The table lists the density of states near the Fermi level, net spin moment per atom and degree of spin polarisation near the Fermi level of 8 crystals of three elements, calculated with LAK in VASP 6.6.1. All calculations use crystal structures relaxed previously with PBE+D3(BJ).

| crystal | structure | DOS within 0.2 eV of the Fermi level (states/eV per atom) | net moment per atom (μB) | degree of spin polarisation (%) |
|---|---|---|---|---|
| Mn4Te3Se | P4mm | 0.936 | 1.32 | 38.2 |
| TaMnS4 | P-6m2 | 0.328 | 0.58 | 31.1 |
| MoSbF | P-6m2 | 0.798 | 0.34 | 58.4 |
| VPtSe4 | P2/m | 0.457 | 0.22 | 48.8 |
| VBiSe4 | P-6m2 | 0.419 | 0.17 | 21.7 |
| TiReSe4 | P-6m2 | 0.391 | 0.17 | 81.4 |
| VWSe4 | P-6m2 | 0.090 | 0.16 | 43.4 |
| TiVS4 | P-3m1 | 0.198 | 0.16 | 56.0 |

The density of states near the Fermi level is highest for Mn4Te3Se (0.936 states/eV per atom) and lowest for VWSe4 (0.090 states/eV per atom). A higher density of states near the Fermi level is, as a rule, accompanied by a larger net spin moment per atom. VPtSe4 departs from this pattern relative to TaMnS4. Its density of states near the Fermi level is higher, 0.457 states/eV per atom against 0.328 states/eV per atom, while its net spin moment per atom is smaller, 0.22 μB against 0.58 μB. Splitting the table gives a mean density of states near the Fermi level of 0.291 states/eV per atom for the 4 crystals that contain vanadium and 0.613 states/eV per atom for all others.